Computed maximum shift of a host atom and defect formation energy, point defects in crystals that contain zirconium

For 13 point defects in crystals that contain zirconium, the maximum shift of a host atom and defect formation energy below were calculated with PET-MAD-S 1.6 in UPET.

```
crystal,crystal structure,defect,max. shift of a host atom (Å),defect formation energy (eV)
Zr2HfTi2N5,Cm,"Ti-on-Zr antisite (site 2 of 2), cell of 30 atoms",0.06,0.03
Zr2InC,P6_3/mmc,"Zr-on-In antisite, cell of 32 atoms",0.06,1.46
ZrTi2Ga4,I4/mmm,"Ga vacancy, cell of 27 atoms",0.09,2.39
ZrHf3Ti4Si8,Pm,"Ti vacancy (site 1 of 4), cell of 31 atoms",0.10,3.19
ZrTi3N4,Pm-3m,"Zr vacancy, cell of 31 atoms",0.11,3.51
ZrHfPtS6,–,"Hf-on-Pt antisite, sheet, cell of 36 atoms",0.12,-4.84
ZrNbF6,Fm-3m,"Nb vacancy, cell of 31 atoms",0.14,-1.67
ZrVC2,P4/mmm,"C vacancy (next to 4 V and 2 Zr), +1.5% biaxial strain in the (001) plane, cell of 31 atoms",0.25,-0.17
ZrHfO4,Pc,"H interstitial, cell of 25 atoms",0.27,1.27
ZrNb3B8,P6/mmm,"B interstitial, cell of 25 atoms",0.27,5.17
ZrPtSi2,Pmc2_1,"Pt-on-Zr antisite, cell of 32 atoms",0.88,0.13
ZrSiS,P4/nmm,"S interstitial, −2.4% biaxial strain in the (001) plane, cell of 25 atoms",1.64,4.82
ZrSn3S8,R-3m,"Zr interstitial, cell of 25 atoms",3.55,-3.96
```

The maximum shift of a host atom gives no clear guide to the defect formation energy here. For the 3 crystals that contain sulfur, the mean maximum shift of a host atom is 1.77 Å. For the rest it is 0.22 Å. Defect energies here are for neutral defects, with atoms exchanged with the pure elements.